The table lists volume per atom and formation energy for 14 crystals that contain gallium, calculated with PBE in Quantum ESPRESSO 7.5. The mean atomic mass column comes from the formula alone.

| crystal | structure | volume per atom (Å³) | formation energy (eV/atom) | mean atomic mass (u) |
|---|---|---|---|---|
| Sc3GaIn2N6 | C2 | 11.77 | -0.80 | 43.2 |
| Ga3InN4 | P-6m2 | 12.61 | -0.03 | 47.5 |
| Ga2InN3 | Cm | 13.07 | -0.22 | 49.4 |
| GaInAsN | Pm | 19.20 | 0.00 | 68.4 |
| AlGa3Sb2As2 | R3m | 26.87 | -0.23 | 78.7 |
| Ga4SbP3 | Amm2 | 23.04 | -0.30 | 61.7 |
| KGaF4 | I4/mcm | 15.97 | -2.64 | 30.8 |
| Ta2Ga | P6_3/mmc | 17.04 | -0.10 | 143.9 |
| GaInSbP | Pmm2 | 28.01 | -0.16 | 84.3 |
| AlGaIn2Sb4 | Cm | 33.03 | -0.12 | 101.7 |
| GaCuO2 | Cmmm | 12.96 | -1.08 | 41.3 |
| Al3Ga3SbN5 | P3m1 | 13.78 | -0.62 | 40.2 |
| Ga3SbAs2 | P3m1 | 25.76 | -0.26 | 80.1 |
| Al2Ga3InN6 | C2/m | 9.91 | -0.26 | 38.5 |

A higher mean atomic mass tends to go with a larger volume per atom, with some exceptions. Sc3GaIn2N6 is an exception: its mean atomic mass is higher than that of KGaF4 (43.2 u against 30.8 u), yet its volume per atom is smaller (11.77 Å³ against 15.97 Å³). The 6 crystals that contain antimony have a mean volume per atom of 25.08 Å³, the others one of 14.07 Å³. At 33.03 Å³, the volume per atom of AlGaIn2Sb4 is the largest volume per atom in the table. At 9.91 Å³, that of Al2Ga3InN6 is the smallest volume per atom.

The calculations leave open whether every crystal here can be made. Some exist only on paper.